Below are the surface energy and mean nearest-neighbour distance for 14 films that contain thorium, calculated with PBEsol as implemented in the unnamed plane-wave code.

| crystal | crystal structure | film | surface energy (J/m²) | mean nearest-neighbour distance (Å) |
|---|---|---|---|---|
| ThReB4(010) | Cmmm | 9.5 Å | 2.59 | 2.013 |
| ThMn2Ge2(100) | I4/mmm | 8.0 Å | 1.92 | 2.505 |
| ThPt2Si2(100) | P4/nmm | 6.4 Å | 1.70 | 2.546 |
| ThGaRh(10-10) | P-62m | 12.3 Å | 1.64 | 2.712 |
| ThCu2Si2(100) | P4/nmm | 4.1 Å | 1.62 | 2.448 |
| ThAg2(11-20) | P6/mmm | 9.6 Å | 1.49 | 2.903 |
| ThLuAl6(11-20) | P-6m2 | 15.7 Å | 1.48 | 2.806 |
| ThRhSi3(100) | I4mm | 8.5 Å | 1.46 | 2.492 |
| ThGaSi(100) | I-4m2 | 4.2 Å | 1.38 | 2.628 |
| ThHg2(11-20) | P6_3/mmc | 9.7 Å | 1.20 | 2.979 |
| ThCd3(0001) | P6_3/mmc | 9.8 Å | 1.05 | 3.031 |
| ThS2(001) | Pnma | 17.1 Å | 0.73 | 2.775 |
| ThSb(001) | rock salt | 15.7 Å | 0.72 | 3.098 |
| ThBiSe(101) | P4/nmm | 11.6 Å | 0.56 | 3.010 |

Of all the entries, ThReB4(010) shows the highest surface energy (2.59 J/m²) and ThBiSe(101) the lowest (0.56 J/m²). Crystals with a larger mean nearest-neighbour distance tend to have a lower surface energy, though the trend is not strict. One pair that goes against the trend is ThGaRh(10-10) and ThRhSi3(100). The mean nearest-neighbour distance is 2.712 Å for ThGaRh(10-10) and 2.492 Å for ThRhSi3(100), while the surface energy is 1.64 J/m² and 1.46 J/m², so the surface energy of ThGaRh(10-10) is higher despite its larger mean nearest-neighbour distance.